Density, bulk modulus and shear modulus of crystals of four elements

The table below lists density, bulk modulus and shear modulus for 13 crystals of four elements, calculated with PET-MAD-S 1.6 in UPET.

```
crystal      structure  density (g/cm³)  bulk modulus (GPa)  shear modulus (GPa)
TiV2MoSi8         Pmm2            4.910                 151                78.34
In2Au2SeS3          C2            6.596                  23                12.36
ZnHg2Te2S         P3m1            6.958                  45                13.42
B4SbAs2P           R3m            5.034                 134               112.96
Zn3HgTe2Se2       P3m1            6.174                  49                21.37
LiMg2GaS4        I-42m            2.451                  51                20.90
Ti3Al2Mo3C4      P-3m1            5.944                 162               106.82
Li2ZnSiS4          I-4            2.527                  47                22.70
Si7GeSn3C3          Cm            4.337                  88                50.46
Al2GaIn2As5         Cm            4.848                  62                33.80
Si6GeSnC8           Cm            4.206                 194               157.52
HfTiCu2Ge2        Cmmm            9.090                 134                70.46
ZrAg2WO6           R-3            7.907                 168                71.71
```

Density is highest for HfTiCu2Ge2 (9.090 g/cm³) and lowest for LiMg2GaS4 (2.451 g/cm³). Knowing density gives no clear indication of shear modulus for these crystals. Mean density is 3.995 g/cm³ for the 4 crystals that contain silicon and 6.111 g/cm³ for the rest.